**Films that contain cadmium: ionisation energy and minimum direct gap**

Here are 10 films that contain cadmium with their ionisation energy and minimum direct gap. The values come from PBE calculations run in GPAW.

```
crystal           crystal structure                     film  ionisation energy (eV)  minimum direct gap (eV)
Mg2ZnCdS4(11-20)               P3m1                   10.1 Å                    6.18                     2.46
Zn2CdS3(100)                  I-4m2                    5.9 Å                    5.88                     1.97
Mg2ZnCdO4(110)                 P4mm                   11.1 Å                    4.72                     1.64
CdHgS2(11-20)                  P3m1                    6.3 Å                    5.97                     1.64
Zn2CdSe3(11-20)                P3m1                    8.3 Å                    5.74                     1.61
CdHg2Te2S(11-20)               P3m1                    4.5 Å                    5.35                     1.56
CdHg2S3(11-20)                 P3m1                    4.2 Å                    5.74                     1.48
CdSnTe2(11-20)                 R-3m                    4.4 Å                    4.93                     1.32
BaCd2TeC(11-20)                P3m1                    8.8 Å                    3.86                     0.67
Zn2CdO3(110)                      –  10 Å, Cd at the surface                    5.29                     0.36
```

On the whole, minimum direct gap goes up with ionisation energy: where the ionisation energy is higher, the minimum direct gap tends to be larger too. CdHg2S3(11-20) and Mg2ZnCdO4(110) go against this. CdHg2S3(11-20) has the higher ionisation energy of the two (5.74 eV against 4.72 eV), yet its minimum direct gap is smaller: 1.48 eV against 1.64 eV. With ionisation energy values of 5.35 eV and 5.29 eV, CdHg2Te2S(11-20) and Zn2CdO3(110) are almost level. Their minimum direct gap is not, at 1.56 eV for CdHg2Te2S(11-20) and 0.36 eV for Zn2CdO3(110). For the 3 crystals that contain tellurium, the ionisation energy averages 4.71 eV. The others average 5.65 eV.